Computed change in volume per atom, maximum gap near the Fermi level and maximum atomic spin moment for silver-doped crystals

Calculated values of change in volume per atom, maximum gap near the Fermi level and maximum atomic spin moment for 11 silver-doped crystals are collected in the table. All calculations used PBEsol and were run in the unnamed code.

```json
[
  {"crystal": "SiO2", "crystal structure": "Ibam", "defect": "Ag-doped, cell of 54 atoms", "change in volume (%)": 1.361, "max. gap near the Fermi level (eV)": 3.984, "max. spin moment of an atom (μB)": 0.15},
  {"crystal": "Si3N4", "crystal structure": "P6_3/m", "defect": "Ag-doped, cell of 42 atoms", "change in volume (%)": 2.735, "max. gap near the Fermi level (eV)": 3.455, "max. spin moment of an atom (μB)": 0.58},
  {"crystal": "CaAl2O4", "crystal structure": "P2_1/m", "defect": "Ag-doped, cell of 28 atoms", "change in volume (%)": 0.620, "max. gap near the Fermi level (eV)": 3.333, "max. spin moment of an atom (μB)": 0.41},
  {"crystal": "MgCN2", "crystal structure": "R-3m", "defect": "Ag-doped, cell of 64 atoms", "change in volume (%)": 0.952, "max. gap near the Fermi level (eV)": 3.077, "max. spin moment of an atom (μB)": 0.27},
  {"crystal": "ZrO2", "crystal structure": "Pca2_1", "defect": "Ag-doped, cell of 24 atoms", "change in volume (%)": 0.072, "max. gap near the Fermi level (eV)": 2.723, "max. spin moment of an atom (μB)": 0.33},
  {"crystal": "ZnSiO3", "crystal structure": "R-3", "defect": "Ag-doped, cell of 40 atoms", "change in volume (%)": 1.961, "max. gap near the Fermi level (eV)": 2.630, "max. spin moment of an atom (μB)": 0.43},
  {"crystal": "MgSe", "crystal structure": "wurtzite", "defect": "Ag-doped, cell of 48 atoms", "change in volume (%)": 0.005, "max. gap near the Fermi level (eV)": 2.068, "max. spin moment of an atom (μB)": 0.24},
  {"crystal": "TiO2", "crystal structure": "I4_1/amd", "defect": "Ag-doped, cell of 30 atoms", "change in volume (%)": 2.098, "max. gap near the Fermi level (eV)": 1.045, "max. spin moment of an atom (μB)": 0.32},
  {"crystal": "K4ZnP2", "crystal structure": "R-3m", "defect": "Ag-doped, +3% biaxial strain in the (0001) plane, cell of 28 atoms", "change in volume (%)": 0.900, "max. gap near the Fermi level (eV)": 0.721, "max. spin moment of an atom (μB)": 0.15},
  {"crystal": "Mg2InSbN4", "crystal structure": "Pmn2_1", "defect": "Ag-doped, cell of 64 atoms", "change in volume (%)": 0.627, "max. gap near the Fermi level (eV)": 0.392, "max. spin moment of an atom (μB)": 0.24},
  {"crystal": "CrF2", "crystal structure": "P2_1/c", "defect": "Ag-doped, −1.2% biaxial strain in the (100) plane, cell of 36 atoms", "change in volume (%)": 0.307, "max. gap near the Fermi level (eV)": 0.337, "max. spin moment of an atom (μB)": 3.01}
]
```

Across the table, the maximum atomic spin moment varies without evident dependence on the change in volume per atom.